The table lists surface energy and density of states near the Fermi level for 16 films that contain sulfur. All values were calculated with PBEsol in VASP 6.6.1.

| crystal | crystal structure | film | surface energy (J/m²) | DOS within 0.2 eV of the Fermi level (states/eV per atom) |
|---|---|---|---|---|
| Ta4SeS(110) | P4mm | 9.4 Å | 1.6 | 0.568 |
| Hf3As2S3(10-10) | P-62m | 18.5 Å | 1.6 | 0.147 |
| NbPS(001) | Immm | 6.0 Å | 1.6 | 0.508 |
| TaInS2(11-20) | P-6m2 | 4.9 Å | 1.3 | 0.480 |
| TaSnS2(11-20) | P6_3/mmc | 4.9 Å | 1.2 | 0.418 |
| Ti3S4(0001) | P6_3/m | 5.0 Å | 1.1 | 0.918 |
| Sr2CoCu2S2O2(100) | I4/mmm | 7.6 Å | 0.9 | 0.428 |
| ZrTiS2(110) | P4mm | 7.4 Å | 0.7 | 0.750 |
| LiNiSeS(11-20) | P3m1 | 6.9 Å | 0.7 | 0.521 |
| TaReTe2S2(110) | Imm2 | 15.3 Å | 0.6 | 0.460 |
| ZnCuS2(11-20) | P3m1 | 7.3 Å | 0.5 | 0.476 |
| V4GaS8(001) | F-43m | 14.3 Å | 0.4 | 0.607 |
| BaMoS3(10-10) | P6_3/mmc | 5.8 Å | 0.3 | 0.495 |
| NiCuSe2S2(110) | P2/m | 8.7 Å | 0.3 | 0.585 |
| NaMoSO(11-20) | R3m | 7.6 Å | 0.2 | 0.366 |
| AuS(10-10) | wurtzite | 9.9 Å | 0.2 | 0.702 |

There is no clear link between surface energy and density of states near the Fermi level in these data.